Results for crystals that contain caesium: effective hole mass and band gap

This section reports calculated values of the effective hole mass and band gap for 12 crystals that contain caesium. All calculations were carried out in GPAW 26.7.0 at the LDA level.

| crystal | structure | hole mass (mₑ) | band gap (eV) |
|---|---|---|---|
| Cs2TiF6 | P-3m1 | 3.44 | 5.1 |
| CsPb2Cl5 | I4/mcm | 1.65 | 3.6 |
| CsPb2Br5 | I4/mcm | 1.16 | 2.8 |
| Cs4WSeO6 | P3 | 1.28 | 2.2 |
| Cs4WSO6 | P3 | 1.27 | 2.2 |
| CsPb2I5 | I4/mcm | 0.84 | 1.9 |
| CsLuS2 | R-3m | 0.46 | 1.6 |
| CsPbCl3 | cubic perovskite | 0.14 | 1.4 |
| CsNaMgSe2 | P-4m2 | 1.15 | 1.3 |
| Cs2Cd2Sb2SeS5 | Cm | 0.61 | 1.1 |
| Cs2Zn2Sb2SeS5 | Cm | 0.86 | 0.8 |
| Cs2Zn3SeN2 | P6/mmm | 0.76 | 0.6 |

Of all crystals listed, Cs2TiF6 shows the largest band gap (5.1 eV). At the other end of the range stands Cs2Zn3SeN2, with 0.6 eV. The data suggest that effective hole mass and band gap are linked, in the sense that a larger band gap is mostly found together with a larger effective hole mass.

Against this tendency, Cs2Zn2Sb2SeS5 has a larger effective hole mass than CsLuS2 (0.86 mₑ and 0.46 mₑ) but a smaller band gap (0.8 eV and 1.6 eV). The band gap decreases monotonically in the series CsPb2Cl5 3.6 eV, CsPb2Br5 2.8 eV, CsPb2I5 1.9 eV, where only one element changes, moving down a group. A comparison of group means shows that the 5 crystals that contain selenium average 1.2 eV in band gap, and the others 2.7 eV. As is usual for LDA, the calculated band gaps are expected to be smaller than measured ones.